Below are 12 crystals of space group P3m1 that contain arsenic with their Debye temperature, lattice parameter a and shear modulus. The values come from MACE-MPA-0+D3(BJ) calculations run in MACE.

| crystal | elastic Debye temperature (K) | a (Å) | shear modulus (GPa) |
|---|---|---|---|
| Ga4SbAs2P | 295.34 | 4.0376 | 33 |
| GaInAs2 | 241.69 | 4.1721 | 25 |
| Al3AsP2 | 451.82 | 3.8930 | 40 |
| AlGa2AsP2 | 385.95 | 3.9085 | 41 |
| In4SbAs2P | 209.50 | 4.3561 | 20 |
| Ga5InAs6 | 277.10 | 4.0585 | 30 |
| BiAsTe2 | 157.56 | 4.2223 | 16 |
| Ga6As5N | 278.93 | 3.8923 | 28 |
| GaAlAs2 | 321.07 | 4.0080 | 33 |
| Al4SbAs2P | 352.67 | 4.0171 | 33 |
| Ga6SbAs5 | 284.31 | 4.0559 | 32 |
| Al6SbAs5 | 339.91 | 4.0477 | 33 |

The shear modulus mostly follows the Debye temperature. A higher Debye temperature usually comes with a higher shear modulus. Al3AsP2 and AlGa2AsP2 go against this. Although Al3AsP2 has the higher Debye temperature of the two (451.82 K and 385.95 K), its shear modulus of 40 GPa is lower than the 41 GPa of AlGa2AsP2.

Consider Al4SbAs2P 352.67 K, Ga4SbAs2P 295.34 K, In4SbAs2P 209.50 K. Each step down the group brings a fall in the Debye temperature. The Debye temperature is highest for Al3AsP2, at 451.82 K, and lowest for BiAsTe2, at 157.56 K. Taken as a group, the 5 crystals that contain aluminium have a mean Debye temperature of 370.28 K. The remaining crystals have a mean of 249.20 K.